### Computed mean nearest-neighbour distance and formation energy for crystals that contain palladium

Calculation setup: PBEsol, code GPAW. The table gives mean nearest-neighbour distance and formation energy for 9 crystals that contain palladium. Unlike the other columns, mean atomic mass follows from the formula and was not calculated.

| crystal | structure | mean nearest-neighbour distance (Å) | mean atomic mass (u) | formation energy (eV/atom) |
|---|---|---|---|---|
| In2Au4PdSn | Pmm2 | 2.75 | 155.3 | −0.156 |
| Ga4NiCu4Pd | P4mm | 2.55 | 69.8 | −0.168 |
| NiCuPdSn | Pmm2 | 2.66 | 86.8 | −0.238 |
| TiNi2PdGe4 | Pm | 2.43 | 70.3 | −0.333 |
| TiFePd6 | P4/mmm | 2.72 | 92.8 | −0.388 |
| PdSnS2 | Imma | 2.41 | 72.3 | −0.431 |
| AlPd4 | I4/m | 2.71 | 90.5 | −0.514 |
| Pd2SiGe | Pmn2_1 | 2.46 | 78.4 | −0.562 |
| CsRbPdIBr5 | Imm2 | 2.78 | 94.6 | −1.137 |

There is a positive tendency between mean nearest-neighbour distance and mean atomic mass. Where the mean nearest-neighbour distance is larger, the mean atomic mass is mostly higher too. Compare Ga4NiCu4Pd with PdSnS2: mean nearest-neighbour distance 2.55 Å against 2.41 Å, so Ga4NiCu4Pd has the larger mean nearest-neighbour distance. Its mean atomic mass, 69.8 u, is still lower than the 72.3 u of PdSnS2. The mean nearest-neighbour distance of CsRbPdIBr5 is the largest in the set (2.78 Å), and that of PdSnS2 is the smallest (2.41 Å).